Maximum shift of a host atom, density of states near the Fermi level and outward shift of the neighbours of tellurium vacancies

Listed here are 7 tellurium vacancies together with their maximum shift of a host atom, density of states near the Fermi level and outward shift of the neighbours, each obtained from an LDA calculation in CP2K.

```
crystal     crystal structure                                       defect  max. shift of a host atom (Å)  DOS within 0.4 eV of the Fermi level (states/eV per atom)  mean outward shift of neighbours (Å)
BiSb3Te6                   Cm   Te vacancy (site 4 of 6), cell of 29 atoms                          0.092                                                       0.27                                 −0.03
Sn2Te2SeS                P3m1   Te vacancy (site 2 of 2), cell of 23 atoms                          0.074                                                       0.35                                  0.02
NiTe2               CdI2 type                 Te vacancy, cell of 26 atoms                          0.177                                                       0.56                                  0.18
SnTe2                   Fd-3m                 Te vacancy, cell of 23 atoms                          0.270                                                       0.52                                  0.21
TiMoTe2Se2              P-6m2                 Te vacancy, cell of 23 atoms                          0.596                                                       0.43                                  0.29
GaGe3BiTe6                R3m   Te vacancy (site 2 of 6), cell of 32 atoms                          0.316                                                       0.34                                  0.32
GaGe2SbTe5               P3m1  Te vacancy (next to 3 Ga), cell of 35 atoms                          0.319                                                       0.30                                  0.32
```

In general, the maximum shift of a host atom tends to be larger where the outward shift of the neighbours is larger, though not in every case. For the Te vacancy in GaGe3BiTe6 (outward shift of the neighbours 0.32 Å, maximum shift of a host atom 0.316 Å) and the Te vacancy in TiMoTe2Se2 (outward shift of the neighbours 0.29 Å, maximum shift of a host atom 0.596 Å), the tendency fails: the larger outward shift of the neighbours belongs to the Te vacancy in GaGe3BiTe6, yet its maximum shift of a host atom is smaller.